## Sheets that contain sulfur: mean nearest-neighbour distance, density of states near the Fermi level and energy above the bulk

We used the unnamed code with r2SCAN+D3(BJ)-ATM to calculate the mean nearest-neighbour distance, density of states near the Fermi level and energy above the bulk of 7 sheets that contain sulfur. The table shows the values.

\begin{tabular}{lrrrr}
\hline
crystal & form & mean nearest-neighbour distance (Å) & DOS within 0.2 eV of the Fermi level (states/eV per atom) & energy above the bulk (J/m²) \\
\hline
TaSnS4 & 2 layers & 2.4813 & 0.385 & 0.278 \\
NbSnS4 & 2 layers & 2.4746 & 0.433 & 0.281 \\
TaS2 & 5 layers & 2.4677 & 0.728 & 0.333 \\
Nb2PdSe2S4 & single layer & 2.4270 & 0.169 & 0.330 \\
TaWS4 & 2 layers & 2.4209 & 0.350 & 0.359 \\
ReMoS4 & 3 layers & 2.3798 & 0.505 & 0.341 \\
VWS4 & single layer & 2.3612 & 0.437 & 0.364 \\
\hline
\end{tabular}

The energy above the bulk tends to be lower in crystals whose mean nearest-neighbour distance is larger. For TaS2 and Nb2PdSe2S4 the order is not as expected. TaS2 has a larger mean nearest-neighbour distance (2.4677 Å against 2.4270 Å) and a higher energy above the bulk (0.333 J/m² against 0.330 J/m²). Of all entries, TaSnS4 has the largest mean nearest-neighbour distance (2.4813 Å). VWS4 has the smallest (2.3612 Å).